Calculated distance to the site's neighbours, change in volume per atom and density of states near the Fermi level of point defects in crystals that contain sulfur

This table gathers calculated values of distance to the site's neighbours, change in volume per atom and density of states near the Fermi level for 11 point defects in crystals that contain sulfur. The calculations used PBEsol and were run in the unnamed code.

```
crystal    crystal structure                      defect  mean distance to neighbours (Å)  change in volume (%)  DOS within 0.4 eV of the Fermi level (states/eV per atom)
CoS2                    Pa-3                    6.25% Se                            2.319                 1.195                                                      0.596
NiCuS2                  P3m1  Pt-doped, cell of 36 atoms                            2.332                 1.088                                                      0.495
Co2NiS4               spinel  Pt-doped, cell of 28 atoms                            2.349                 2.376                                                      0.510
Ni3S4                  Fd-3m  Ga-doped, cell of 28 atoms                            2.375                 2.030                                                      0.560
NbS                NiAs type   W-doped, cell of 48 atoms                            2.477                −0.320                                                      0.608
TiS                NiAs type                    12.5% Se                            2.521                 1.985                                                      0.568
LuS                rock salt  Ti-doped, cell of 32 atoms                            2.582                −1.069                                                      0.424
Cd4TeS3                 R-3m  Ga-doped, cell of 32 atoms                            2.615                −0.699                                                      0.152
Cu3AsS4                I-42m   I-doped, cell of 32 atoms                            2.688                 3.074                                                      0.354
Cd2SnSe2S               P3m1                    12.5% Ga                            2.765                −0.810                                                      0.157
Sn2TeS3                 Ima2                    12.5% Bi                            2.875                 1.213                                                      0.229
```

As a general tendency, the density of states near the Fermi level is lower in crystals whose distance to the site's neighbours is larger. W-doped NbS and Pt-doped NiCuS2 go against this trend: W-doped NbS has the larger distance to the site's neighbours of the two (2.477 Å against 2.332 Å), yet its density of states near the Fermi level is higher (0.608 states/eV per atom against 0.495 states/eV per atom). W-doped NbS shows the highest density of states near the Fermi level in the table, at 0.608 states/eV per atom, while Ga-doped Cd4TeS3 shows the lowest, at 0.152 states/eV per atom.